We ran PET-MAD-S 1.6 calculations in UPET for 10 crystals of space group Cm that contain germanium. The table shows the resulting density, Poisson's ratio, transverse speed of sound and longitudinal speed of sound.

```
crystal     density (g/cm³)  Poisson's ratio  transverse speed of sound (km/s)  longitudinal speed of sound (km/s)
Zr4Si3Ge5             6.320             0.21                               3.5                                 5.7
SiGe4C7               4.621             0.29                               3.6                                 6.6
GeSnTeSe              5.808             0.24                               1.8                                 3.0
Si3Ge2Sn3             4.642             0.28                               2.6                                 4.6
Si3Ge4Sn3             4.766             0.26                               2.7                                 4.7
W2MoSi3Ge3            9.977             0.18                               3.9                                 6.2
Si11Ge                2.593             0.24                               4.6                                 7.8
VWSi3Ge               8.126             0.17                               4.3                                 6.9
W2MoSi5Ge             9.186             0.17                               4.2                                 6.7
ZrSi3Ge4              5.145             0.24                               3.1                                 5.3
```

Where the longitudinal speed of sound is higher, the transverse speed of sound is usually higher too. The trend fails for SiGe4C7 and W2MoSi3Ge3. SiGe4C7 has the higher longitudinal speed of sound of the two, 6.6 km/s against 6.2 km/s. Still, its transverse speed of sound is lower, at 3.6 km/s against 3.9 km/s. Si11Ge has the highest longitudinal speed of sound, at 7.8 km/s. GeSnTeSe has the lowest longitudinal speed of sound, at 3.0 km/s. The 3 crystals that contain tin have a mean longitudinal speed of sound of 4.1 km/s. For the others, the mean is 6.5 km/s.